**Crystals that contain zirconium: calculated Poisson's ratio, volume per atom and elastic constant C13**

I ran r2SCAN+rVV10 calculations in the unnamed code for 8 crystals that contain zirconium, and the table below gives the Poisson's ratio, volume per atom and elastic constant C13 that came out of them.

```
crystal	Poisson's ratio	volume per atom (Å³)	C13 (GPa)
ZrS2 (CdI2 type)	0.221	22.840	8.65
ZrMoS4 (P-6m2)	0.287	20.211	8.70
Zr2SeS3 (P3m1)	0.222	23.523	8.71
ZrSeS (P3m1)	0.222	24.236	8.81
ZrSe2 (CdI2 type)	0.217	25.620	8.96
ZrTiSn2O6 (R3m)	0.341	13.428	71.23
ZrTiSnPbO6 (R3m)	0.344	13.386	76.41
ZrTiPb2O6 (P4mm)	0.313	13.578	89.18
```

ZrTiSnPbO6 comes out with the highest Poisson's ratio in the table (0.344), and ZrSe2 with the lowest Poisson's ratio (0.217). The Poisson's ratio tends to move opposite to the volume per atom, in the sense that crystals whose volume per atom is larger mostly have a lower Poisson's ratio. ZrSeS and ZrS2 go against the trend. With a volume per atom of 24.236 Å³, ZrSeS lies above ZrS2 at 22.840 Å³, while its Poisson's ratio is higher, at 0.222 against 0.221.